The table lists the mean nearest-neighbour distance, density and band gap of 14 crystals that contain selenium, all calculated with revPBE+D3(BJ) in VASP.

```
crystal            mean nearest-neighbour distance (Å)  density (g/cm³)  band gap (eV)
NaAlSeS (R3m)                                     2.32            2.717          1.128
SeS2 (C2)                                         2.14            3.590          1.247
Al2TeSe (R3m)                                     2.54            4.054          0.906
AlCuSeS (R3m)                                     2.25            4.310          0.365
AlAgSeS (R3m)                                     2.30            4.502          0.000
Se2S (C2)                                         2.28            4.672          0.833
Zn2SeS (P-4m2)                                    2.36            4.848          1.804
Zn2SeS (Cm)                                       2.35            4.853          1.814
Ga2TeSe (P-3m1)                                   2.51            5.410          0.391
Ga2TeSe (R3m)                                     2.51            5.417          0.243
ZnCdTeSe (R3m)                                    2.54            5.703          0.889
SnSe2 (CdI2 type)                                 2.72            6.198          0.239
Sb8Te10SeS (P-1)                                  2.97            6.614          0.000
CdSe (rock salt)                                  2.82            7.101          0.000
```

We find the largest mean nearest-neighbour distance for Sb8Te10SeS, at 2.97 Å, and the smallest mean nearest-neighbour distance for SeS2, at 2.14 Å. Where the density is higher, the mean nearest-neighbour distance tends to be larger too. The tendency fails for Zn2SeS (Cm) against Al2TeSe: the density of Zn2SeS (Cm) is higher (4.853 g/cm³ versus 4.054 g/cm³), and still its mean nearest-neighbour distance is smaller (2.35 Å versus 2.54 Å).